# Calculated work function, band gap and mean nearest-neighbour distance of films that contain lead

We report here the work function, band gap and mean nearest-neighbour distance of 9 films that contain lead. Each value comes from a PBEsol calculation run in VASP.

\begin{tabular}{lrrrrr}
\hline
crystal & crystal structure & film & work function (eV) & band gap (eV) & mean nearest-neighbour distance (Å) \\
\hline
PbBi(110) & P4/mmm & 9.8 Å & 3.76 & 0.0 & 3.3324 \\
SrPb(010) & Cmcm & 18.3 Å & 2.35 & 0.0 & 3.2741 \\
MgPb(001) & Pmma & 16.0 Å & 3.90 & 0.0 & 3.1673 \\
InPb(010) & C2/m & 3.4 Å & 3.95 & 0.0 & 3.1488 \\
PbTe(100) & NiAs type & 6.7 Å & 4.44 & 0.0 & 3.1448 \\
CdPb(11-20) & R-3m & 11.8 Å & 3.84 & 0.0 & 3.1332 \\
Zn2SnPb3Te6(110) & – & 10 Å, Zn at the surface & 4.84 & 0.0 & 3.0262 \\
Ag9SnPb2(0001) & – & 7 Å, Pb at the surface & 4.40 & 0.0 & 2.9197 \\
SrCuPbO4(001) & – & 12 Å, Pb at the surface & 4.96 & 0.0 & 2.0716 \\
\hline
\end{tabular}

The mean nearest-neighbour distance and the work function tend to move in opposite directions: a larger mean nearest-neighbour distance usually comes with a smaller work function. An exception is found in InPb(010) and CdPb(11-20). The mean nearest-neighbour distance is 3.1488 Å for InPb(010) and 3.1332 Å for CdPb(11-20), so InPb(010) has the larger mean nearest-neighbour distance, while its work function, 3.95 eV, is larger than that of CdPb(11-20), 3.84 eV. Of all entries, SrCuPbO4(001) shows the smallest mean nearest-neighbour distance, 2.0716 Å, and PbBi(110) the largest, 3.3324 Å.